**Density, refractive index and mean nearest-neighbour distance computed for crystals of three elements**

Calculations with r2SCAN in the unnamed plane-wave code yielded the density, refractive index and mean nearest-neighbour distance of 13 crystals of three elements, which are listed below.

```
crystal  structure  density (g/cm³)  long-wavelength refractive index  mean nearest-neighbour distance (Å)
ZrHfS4          Pc              5.5                             3.219                                2.534
In2TeS      Pmn2_1              5.4                             3.127                                2.624
AlAgSe2       P3m1              5.7                             2.857                                2.550
ScGaN2        R-3m              5.7                             2.837                                2.166
Mg2TeSe     P4/mmm              4.5                             2.575                                2.859
In2SeS2         Cc              4.5                             2.408                                2.493
SrTiO3      I4/mcm              5.1                             2.377                                2.099
SrTiO3        Amm2              5.1                             2.346                                2.069
HfTi3O8       C222              5.2                             2.329                                1.941
Au2BrCl     I4_1md              7.7                             2.194                                2.341
Al2GaN3       P3m1              4.3                             2.136                                1.901
LuY3O6          Cm              6.7                             2.034                                2.243
AlI3O9        P6_3              5.0                             1.941                                1.821
```

There is a tendency for the refractive index to increase along with the mean nearest-neighbour distance: crystals with a larger mean nearest-neighbour distance mostly have a higher refractive index. One departure from the trend involves Mg2TeSe and ZrHfS4: Mg2TeSe has the larger mean nearest-neighbour distance of the two (2.859 Å versus 2.534 Å) but the lower refractive index (2.575 versus 3.219). For ZrHfS4 and In2SeS2, the mean nearest-neighbour distance is almost equal (2.534 Å and 2.493 Å), but the refractive index is 3.219 and 2.408, respectively.